Table of surface energy and electron affinity for films with (111) faces

Listed here are the surface energy and electron affinity of 6 films with (111) faces, each value calculated with PBEsol in CP2K.

| crystal | crystal structure | film | surface energy (J/m²) | electron affinity (eV) |
|---|---|---|---|---|
| SrF2(111) | fluorite | 13.3 Å | 0.4 | 1.208 |
| BaCl2(111) | fluorite | 4.2 Å | 0.2 | 2.006 |
| Ca2Si(111) | antifluorite | 12.4 Å | 0.5 | 2.074 |
| CaCl2(111) | fluorite | 7.6 Å | 0.2 | 2.388 |
| Cu2O(111) | Pn-3m | 7.3 Å | 0.9 | 4.467 |
| Rb2PdCl6(111) | Fm-3m | 5.7 Å | 0.1 | 5.202 |

In these data the surface energy shows no clear dependence on the electron affinity.